# Films with (100) faces compared by ionisation energy, electron affinity and band gap

The table lists 14 films with (100) faces with their ionisation energy, electron affinity and band gap. All values come from HSE06@PBE calculations run in GPAW 26.7.0. The atoms were not relaxed in these runs. That step had been done before, with PBE.

| crystal | crystal structure | film | ionisation energy (eV) | electron affinity (eV) | band gap (eV) |
|---|---|---|---|---|---|
| HfO2(100) | P4_2/nmc | 9.0 Å | 6.248 | 1.49 | 4.76 |
| KMgSb(100) | P4/nmm | 9.7 Å | 3.893 | 2.38 | 1.51 |
| SiGe(100) | Pmna | 4.0 Å, H-capped | 5.436 | 2.73 | 2.71 |
| ZrO2(100) | Pca2_1 | 13.3 Å | 8.436 | 2.94 | 5.50 |
| ZrSiO4(100) | I-4m2 | 3.8 Å | 8.566 | 3.06 | 5.50 |
| Si3Pb2C5(100) | C2 | 7.5 Å | 3.919 | 3.30 | 0.62 |
| Li3PS4(100) | I-42m | 8.4 Å | 6.474 | 3.44 | 3.03 |
| Al2InP3(100) | Imm2 | 8.0 Å | 6.084 | 3.84 | 2.25 |
| GeSe2(100) | Fdd2 | 12.7 Å | 5.905 | 4.07 | 1.84 |
| Al3AsP2(100) | Imm2 | 11.8 Å | 6.043 | 4.14 | 1.90 |
| GaAlP2(100) | P-4m2 | 9.7 Å | 5.981 | 4.24 | 1.74 |
| Ga4InP5(100) | Imm2 | 5.9 Å | 5.810 | 4.62 | 1.19 |
| GaIn2N3(100) | Cmc2_1 | 5.2 Å | 5.737 | 4.64 | 1.10 |
| SnSiO4(100) | P-42_1m | 6.8 Å | 9.054 | 5.35 | 3.70 |

Now split the table. 4 crystals contain oxygen. Their mean band gap is 4.87 eV. The others average 1.79 eV. The ionisation energy and the band gap tend to move together. A higher ionisation energy usually comes with a larger band gap. There can be exceptions. GaAlP2(100) and SiGe(100) break the pattern. The ionisation energy of GaAlP2(100) is higher: 5.981 eV against 5.436 eV. But its band gap is smaller: 1.74 eV against 2.71 eV.